# Mean nearest-neighbour distance, density of states near the Fermi level and density for crystals that contain titanium

Here are mean nearest-neighbour distance, density of states near the Fermi level and density for 8 crystals that contain titanium. The calculations used WC and were carried out in SIESTA 5.4.2.

```
crystal          mean nearest-neighbour distance (Å)  DOS within 0.2 eV of the Fermi level (states/eV per atom)  density (g/cm³)
TiPt4Si3 (Pm)                                 2.4366                                                      0.352            12.23
TiMo3N4 (P2/m)                                2.1454                                                      0.413             8.29
Zr2TiN3 (P-3m1)                               2.2139                                                      0.338             6.80
ZrTiPd2Si4 (Pm)                               2.4834                                                      0.410             6.27
ZrTi5 (P-6m2)                                 2.8425                                                      1.016             5.14
TiNbO4 (Cmmm)                                 1.9820                                                      0.553             5.12
Ti6O (P-31m)                                  2.0771                                                      0.743             4.82
TiCrAlC (P-3m1)                               2.1817                                                      0.471             4.70
```

Crystals with a higher density mostly have a lower density of states near the Fermi level. ZrTi5 and TiCrAlC are one exception to this. The density of ZrTi5 is higher (5.14 g/cm³ against 4.70 g/cm³). Its density of states near the Fermi level is higher (1.016 states/eV per atom against 0.471 states/eV per atom). ZrTi5 and TiNbO4 are close in density (5.14 g/cm³ and 5.12 g/cm³). They are far apart in density of states near the Fermi level (1.016 states/eV per atom and 0.553 states/eV per atom). The density ranges from 4.70 g/cm³ for TiCrAlC to 12.23 g/cm³ for TiPt4Si3.